# Calculated effective electron mass, mean nearest-neighbour distance and minimum direct gap of crystals of space group R3

For 6 crystals of space group R3, the effective electron mass, mean nearest-neighbour distance and minimum direct gap were calculated with PBE+D3 using SIESTA 5.4.2. The results are given in the table. The column of mean atomic masses follows from the formulas and requires no calculation of the crystals.

| crystal | electron mass (mₑ) | mean atomic mass (u) | mean nearest-neighbour distance (Å) | minimum direct gap (eV) |
|---|---|---|---|---|
| MgZnSn2O6 | 0.2 | 42.31 | 2.065 | 1.773 |
| Mg6TeSeS4 | 0.2 | 40.05 | 2.496 | 2.707 |
| Cd6TeSeS4 | 0.1 | 84.11 | 2.574 | 0.886 |
| Lu2AlGaO6 | 0.4 | 54.26 | 1.982 | 4.200 |
| Zn6TeSeS4 | 0.2 | 60.59 | 2.382 | 1.573 |
| Al2GaInO6 | 0.3 | 33.45 | 1.927 | 2.794 |

With 2.574 Å, the mean nearest-neighbour distance of Cd6TeSeS4 is the largest in the set. With 1.927 Å, that of Al2GaInO6 is the smallest. Crystals with a larger effective electron mass tend to have a smaller mean nearest-neighbour distance, although not without exception. One deviation concerns Lu2AlGaO6 and Al2GaInO6: with 0.4 mₑ against 0.3 mₑ, Lu2AlGaO6 has the larger effective electron mass, yet its mean nearest-neighbour distance, 1.982 Å, is larger than the 1.927 Å of Al2GaInO6.